## Shear modulus and elastic constant C11 of crystals that contain hafnium

This table holds calculated values of the shear modulus and elastic constant C11 for 18 crystals that contain hafnium. All calculations used PET-OMat-S and were run in UPET.

| crystal | structure | shear modulus (GPa) | C11 (GPa) |
|---|---|---|---|
| HfTi6N7 | I4/mmm | 152.05 | 467.3 |
| HfSn5N8 | I-4 | 39.28 | 120.4 |
| HfTiN2 | R3m | 80.07 | 308.6 |
| HfMo2 | cubic Laves | 60.34 | 263.2 |
| HfTiSi | P-62m | 74.47 | 231.7 |
| Hf3Si3N8 | P-6 | 43.26 | 208.6 |
| HfTaAlC | P-3m1 | 103.71 | 286.9 |
| Hf2TiMoN4 | I4/mmm | 110.11 | 528.6 |
| Zr2HfWO8 | P-4m2 | 94.17 | 377.8 |
| MgHfSe3 | R-3 | 25.21 | 96.1 |
| Hf2Ti4CN | P-3m1 | 45.98 | 222.4 |
| HfAu3 | R-3m | 27.11 | 160.3 |
| HfTi4CN4 | R3m | 159.48 | 456.9 |
| Hf2TiC3 | I4/mmm | 164.85 | 448.3 |
| HfNbN2 | P-3m1 | 152.37 | 510.8 |
| Hf3TiNb2N6 | P-3m1 | 128.88 | 429.7 |
| Hf2VMn4W | R-3m | 75.70 | 287.4 |
| Hf3VN4 | Pm-3m | 144.95 | 543.2 |

- In most cases, the crystal with the higher shear modulus also has the higher elastic constant C11.
- Compare Hf2TiC3 and Hf2TiMoN4: Hf2TiC3 has a higher shear modulus, 164.85 GPa against 110.11 GPa, and still its elastic constant C11 of 448.3 GPa is lower than the 528.6 GPa of Hf2TiMoN4.
- At the top of the range in shear modulus sits Hf2TiC3 with 164.85 GPa, and at the bottom MgHfSe3 with 25.21 GPa.